Ionisation energy, electron affinity and minimum direct gap in films that contain nitrogen, calculated values

The table lists the ionisation energy, electron affinity and minimum direct gap of 8 films that contain nitrogen, calculated with PBE+D3 in VASP. The geometries used here had been relaxed with PBE.

| crystal | crystal structure | film | ionisation energy (eV) | electron affinity (eV) | minimum direct gap (eV) |
|---|---|---|---|---|---|
| MgGeN2(11-20) | P3m1 | 9.7 Å | 4.8 | 4.143 | 0.70 |
| AlGaIn3As3N2(010) | Cm | 7.8 Å | 5.0 | 4.285 | 0.73 |
| SiGeN2O(010) | Cm | 4.5 Å | 6.3 | 5.611 | 0.76 |
| InAlN2(11-20) | P3m1 | 6.7 Å | 5.4 | 4.306 | 1.12 |
| ZnSiN2(11-20) | R3m | 9.3 Å | 5.4 | 4.272 | 1.13 |
| Sn3N4(0001) | P6_3/m | 3.5 Å | 6.1 | 4.913 | 1.26 |
| Si2GeN4(010) | P2_1/m | 6.0 Å | 6.2 | 4.706 | 1.46 |
| Si3N4(0001) | P6_3/m | 7.3 Å | 5.8 | 3.914 | 1.85 |

The highest ionisation energy is found for SiGeN2O(010) and the lowest for MgGeN2(11-20), with 6.3 eV and 4.8 eV. The electron affinity and the ionisation energy mostly rise together across the table.

AlGaIn3As3N2(010) runs against this: its electron affinity is larger than that of Si3N4(0001) (4.285 eV against 3.914 eV), yet its ionisation energy is lower (5.0 eV against 5.8 eV). The 4 crystals that contain silicon have a mean ionisation energy of 5.9 eV. The others average 5.3 eV.